### Maximum shift of a host atom and defect formation energy of lithium interstitials

The table below gives the calculated maximum shift of a host atom and defect formation energy of 9 lithium interstitials, obtained with r2SCAN in VASP 6.6.1.

\begin{tabular}{lrrrr}
\hline
crystal & crystal structure & defect & max. shift of a host atom (Å) & defect formation energy (eV) \\
\hline
Si3N4 & P6\_3/m & Li interstitial, cell of 43 atoms & 0.1 & 2.6 \\
Si & diamond & Li interstitial, cell of 55 atoms & 0.1 & 0.4 \\
Mg3Sb2 & P-3m1 & Li interstitial, cell of 46 atoms & 0.1 & 0.1 \\
LiC & Immm & Li interstitial, cell of 33 atoms & 0.2 & 0.5 \\
MgO2 & Pa-3 & Li interstitial, cell of 25 atoms & 0.3 & 1.8 \\
BaTiSi3O9 & P-6c2 & Li interstitial, cell of 29 atoms & 0.3 & -0.3 \\
PbS & rock salt & Li interstitial, cell of 33 atoms & 0.3 & -0.3 \\
SrH2 & Pnma & Li interstitial, cell of 25 atoms & 0.4 & 1.9 \\
ZnSb2O4 & P4\_2/mbc & Li interstitial, cell of 29 atoms & 0.7 & 0.7 \\
\hline
\end{tabular}

In this table there is no clear relation between maximum shift of a host atom and defect formation energy.